**Results for crystals of space group P-6m2 that contain tin: maximum zone-centre phonon frequency without LO shift and density**

The table covers 13 crystals of space group P-6m2 that contain tin. Their maximum zone-centre phonon frequency without LO shift and density were obtained from calculations with PBEsol in the unnamed code.

```
crystal      max. phonon at Γ, no LO shift (cm⁻¹)  density (g/cm³)
SnSiO4                                    1171.46            2.607
Ti12In2SiSn                                281.16            5.863
Ti4InSnC2                                  639.27            6.381
Ti12Zn2TlSn                                272.46            6.406
Ti12TlCd2Sn                                258.58            6.708
Ti12TlSnPb2                                264.60            7.687
InCu6Sn                                    226.59            9.297
In2AuSn                                    138.83            9.546
AgPd2Sn                                    206.54            9.591
Cu3Ag3Sn2                                  193.01            9.667
InAg6Sn                                    166.81           10.181
AgAu2Sn                                    166.84           12.184
InAu6Sn                                    145.51           16.095
```

Across the table, the density largely falls as the maximum zone-centre phonon frequency without LO shift rises. AgAu2Sn has a higher maximum zone-centre phonon frequency without LO shift than In2AuSn, 166.84 cm⁻¹ against 138.83 cm⁻¹, but a higher density, 12.184 g/cm³ against 9.546 g/cm³. This runs against the trend.